### Density and volume per atom of crystals of space group P-6m2

For 6 crystals of space group P-6m2, the density and volume per atom given below were obtained from CHGNet 0.3.0 calculations performed with the chgnet package. The values of the mean atomic mass derive from the formula of each crystal, not from the calculations.

| crystal | density (g/cm³) | volume per atom (Å³) | mean atomic mass (u) |
|---|---|---|---|
| KCaCO3F | 2.537 | 14.788 | 22.6 |
| Mg5ZnO6 | 3.409 | 11.483 | 23.6 |
| Co4SiGe | 8.365 | 11.132 | 56.1 |
| KMgCO3F | 2.642 | 12.789 | 20.3 |
| KSrCO3F | 2.936 | 16.622 | 29.4 |
| Nb3MoN4 | 8.391 | 10.654 | 53.8 |

The largest volume per atom in the table is that of KSrCO3F, at 16.622 Å³, whereas Nb3MoN4, at 10.654 Å³, has the smallest. Crystals with a larger volume per atom tend to have a lower density.

An exception is KSrCO3F: its volume per atom (16.622 Å³) is larger than that of KCaCO3F (14.788 Å³), yet its density (2.936 g/cm³) is higher than that of KCaCO3F (2.537 g/cm³). A larger volume per atom would by itself lower the density of KSrCO3F. However, its mean atomic mass of 29.4 u, compared with 22.6 u for KCaCO3F, more than compensates, and as density is the mean atomic mass divided by the volume per atom, KSrCO3F ends up the denser crystal. The volume per atom increases with each step down the group, as seen in the series KMgCO3F 12.789 Å³, KCaCO3F 14.788 Å³, KSrCO3F 16.622 Å³. Those 3 crystals that contain potassium show a mean volume per atom of 14.733 Å³, whereas the others show 11.090 Å³.